Calculated density, volume per atom and net spin moment per atom for crystals of three elements

The table below covers 6 crystals of three elements. The density, volume per atom and net spin moment per atom in it were calculated with PBEsol, using Quantum ESPRESSO. Keep in mind that the mean atomic mass comes from the formula, not from the calculations.

| crystal | density (g/cm³) | mean atomic mass (u) | volume per atom (Å³) | net moment per atom (μB) |
|---|---|---|---|---|
| NaFeO2 (R-3m) | 4.34 | 27.71 | 10.601 | 1.229 |
| Al2CuO4 (spinel) | 4.56 | 25.93 | 9.445 | 0.143 |
| MgMn4O8 (R-3m) | 4.60 | 28.62 | 10.322 | 0.769 |
| Ti4CrN3 (P6_3/mmc) | 5.50 | 35.69 | 10.773 | 0.301 |
| CdCoTe2 (R3m) | 6.33 | 106.64 | 27.995 | 0.477 |
| Fe3PdPt3 (R3) | 14.90 | 122.74 | 13.675 | 1.461 |

- Among these crystals, Fe3PdPt3 has the highest density, 14.90 g/cm³, while NaFeO2 has the lowest, 4.34 g/cm³.
- If you sort by density, you'll see that the mean atomic mass mostly goes up along with it, so a higher density tends to come with a higher mean atomic mass.
- Against the trend, Al2CuO4 has a higher density than NaFeO2, 4.56 g/cm³ against 4.34 g/cm³, and a mean atomic mass that is lower, 25.93 u against 27.71 u.
- Although the atoms of NaFeO2 are heavier, it is the less dense of the two. The reason is that they take up more room: 10.601 Å³ per atom against 9.445 Å³ for Al2CuO4, and density is mean atomic mass divided by volume per atom.
- Averaged over the 3 crystals that contain oxygen, the density is 4.50 g/cm³, while the others come to 8.91 g/cm³.